Calculated values of density and volume per atom for crystals of space group I4/mmm that contain tin

I computed the density and volume per atom of 12 crystals of space group I4/mmm that contain tin at the SevenNet-l3i5 level with SevenNet 0.13.0, and the table below summarizes the values. The column with the mean atomic mass is determined by the formula of each crystal rather than by the calculations.

| crystal | density (g/cm³) | volume per atom (Å³) | mean atomic mass (u) |
|---|---|---|---|
| Cd2SnF6 | 5.747 | 14.7 | 51 |
| Al5Sn2 | 4.431 | 19.9 | 53 |
| Ge2SnS3 | 4.477 | 22.3 | 60 |
| Zn2Sn3S5 | 4.831 | 22.2 | 65 |
| Ba4ZrHf2SnO12 | 7.277 | 14.9 | 65 |
| Ni3Sn | 9.436 | 13.0 | 74 |
| Ge2SnSe3 | 5.625 | 24.6 | 83 |
| Sn4PbS5 | 5.514 | 25.4 | 84 |
| AlSn2 | 6.032 | 24.3 | 88 |
| SnPb2S3 | 6.602 | 26.4 | 105 |
| Sn4PbSe5 | 6.318 | 28.3 | 108 |
| Sn4PbTe5 | 6.550 | 33.5 | 132 |

Sn4PbTe5 has the largest volume per atom in the table, at 33.5 Å³, while the smallest volume per atom, 13.0 Å³, belongs to Ni3Sn. There is a general tendency for the volume per atom to be larger when the mean atomic mass is higher. This does not hold for Ni3Sn and Al5Sn2. Although the mean atomic mass of Ni3Sn is higher (74 u compared with 53 u), its volume per atom of 13.0 Å³ is smaller than the 19.9 Å³ of Al5Sn2.